The formation energy and minimum direct gap of 14 crystals of space group I4/mmm follow. They were calculated with VASP, using PBE.

| crystal | formation energy (eV/atom) | minimum direct gap (eV) |
|---|---|---|
| Sr4TaNbAl2O12 | −3.0014 | 0.778 |
| Sr2HfO4 | −3.1989 | 3.846 |
| SnPb4S5 | −0.5275 | 0.170 |
| BaLi2Se2 | −1.5630 | 1.734 |
| Na4LiF5 | −2.7379 | 6.101 |
| SrPb2Cl6 | −1.4626 | 2.026 |
| Lu2MgO4 | −3.0892 | 3.373 |
| Ba2Hf2SO5 | −3.0177 | 2.156 |
| Sc5In2N7 | −1.2397 | 0.264 |
| BaCu2Se2 | −0.8735 | 0.476 |
| K2La2Zr3O10 | −3.1103 | 3.202 |
| Ti3Bi4O12 | −2.0661 | 2.169 |
| Nb2PbAs2O9 | −1.7779 | 1.380 |
| Zr2N2O | −2.1606 | 1.918 |

SnPb4S5 has the highest formation energy in the table, −0.5275 eV/atom. Sr2HfO4 has the lowest formation energy, −3.1989 eV/atom. As a rule, the formation energy is lower where the minimum direct gap is larger. The rule is not strict. An exception: SrPb2Cl6 has a larger minimum direct gap than Sr4TaNbAl2O12 (2.026 eV against 0.778 eV). Its formation energy is higher all the same (−1.4626 eV/atom against −3.0014 eV/atom). Of the crystals listed, 8 contain oxygen. Mean formation energy: −2.6778 eV/atom. Mean for the remainder: −1.4007 eV/atom.